This table holds calculated values for 15 crystals of space group R-3m that contain carbon. It gives their density and mean nearest-neighbour distance. r2SCAN in VASP was used.

| crystal | density (g/cm³) | mean nearest-neighbour distance (Å) |
|---|---|---|
| BaC2 | 4.545 | 1.8678 |
| SnC | 6.506 | 1.8884 |
| Al6C3N2 | 3.053 | 1.8974 |
| Al2CO | 3.447 | 1.9476 |
| V5CN4 | 6.147 | 2.0427 |
| TiVC2 | 5.371 | 2.1044 |
| Ta5CN4 | 14.919 | 2.1890 |
| Nb5CN4 | 8.138 | 2.1959 |
| Ta3W2C5 | 14.847 | 2.2023 |
| Ta2Nb2WC5 | 11.839 | 2.2187 |
| HfAlC2 | 8.511 | 2.2250 |
| TaNbC2 | 10.943 | 2.2339 |
| HfTa2Nb2C5 | 11.428 | 2.2390 |
| HfNbC2 | 10.407 | 2.2658 |
| Hf6TiC7 | 11.761 | 2.2925 |

The mean nearest-neighbour distance and the density tend to rise together. A larger mean nearest-neighbour distance mostly goes with a higher density. HfNbC2 is an exception. Its mean nearest-neighbour distance is larger than that of Ta5CN4 (2.2658 Å against 2.1890 Å). But its density is lower: 10.407 g/cm³ against 14.919 g/cm³. A further exception is TaNbC2 compared with Ta3W2C5. The mean nearest-neighbour distance of TaNbC2 is larger, 2.2339 Å compared with 2.2023 Å. Yet its density, 10.943 g/cm³, is lower than the 14.847 g/cm³ of Ta3W2C5. Consider V5CN4 2.0427 Å, Nb5CN4 2.1959 Å, Ta5CN4 2.1890 Å. One element goes down a group from each crystal to the next. The mean nearest-neighbour distance does not change in one direction. The mean nearest-neighbour distance of Ta5CN4 is 2.1890 Å, that of Nb5CN4 is 2.1959 Å. These are almost equal. The density, however, is 14.919 g/cm³ for Ta5CN4 and 8.138 g/cm³ for Nb5CN4.